**Calculated mean nearest-neighbour distance and density of states near the Fermi level for crystals that contain hafnium**

This table lists the mean nearest-neighbour distance and density of states near the Fermi level of 11 crystals that contain hafnium. The values were calculated with PBEsol in VASP 6.6.1. The calculations did not produce the mean atomic mass. It was worked out from the formula.

| crystal | structure | mean atomic mass (u) | mean nearest-neighbour distance (Å) | DOS within 0.2 eV of the Fermi level (states/eV per atom) |
|---|---|---|---|---|
| HfNb3N4 | Pmm2 | 64 | 2.1939 | 0.4 |
| ZrHf2TiN4 | C2/m | 69 | 2.1957 | 0.4 |
| Hf2SiC3 | Cm | 70 | 1.8621 | 0.3 |
| Hf2V2WC5 | R-3m | 70 | 2.1571 | 0.3 |
| Zr2HfTa2N5 | R-3m | 79 | 2.2189 | 0.3 |
| ZrHf2IrSi4 | Pm | 94 | 2.5483 | 0.4 |
| HfNi2 | I4/mmm | 99 | 2.6178 | 0.8 |
| Hf2GaC | P6_3/mmc | 110 | 2.4158 | 0.3 |
| CaHfCd6 | P4/mmm | 112 | 3.0321 | 0.6 |
| HfPd5 | F-43m | 118 | 2.6987 | 0.7 |
| HfSn | R-3m | 149 | 3.0644 | 0.7 |

Of all crystals in the table, HfSn has the largest mean nearest-neighbour distance, at 3.0644 Å. Hf2SiC3 has the smallest mean nearest-neighbour distance, at 1.8621 Å. In most cases, a larger mean nearest-neighbour distance goes with a higher mean atomic mass. Comparing HfNb3N4 and Hf2SiC3 shows an exception. The mean nearest-neighbour distance is larger for HfNb3N4 (2.1939 Å) than for Hf2SiC3 (1.8621 Å). The mean atomic mass, however, is lower for HfNb3N4 (64 u) than for Hf2SiC3 (70 u). In mean nearest-neighbour distance, CaHfCd6 and HfSn are very close, at 3.0321 Å and 3.0644 Å. In mean atomic mass, they are far apart, at 112 u and 149 u.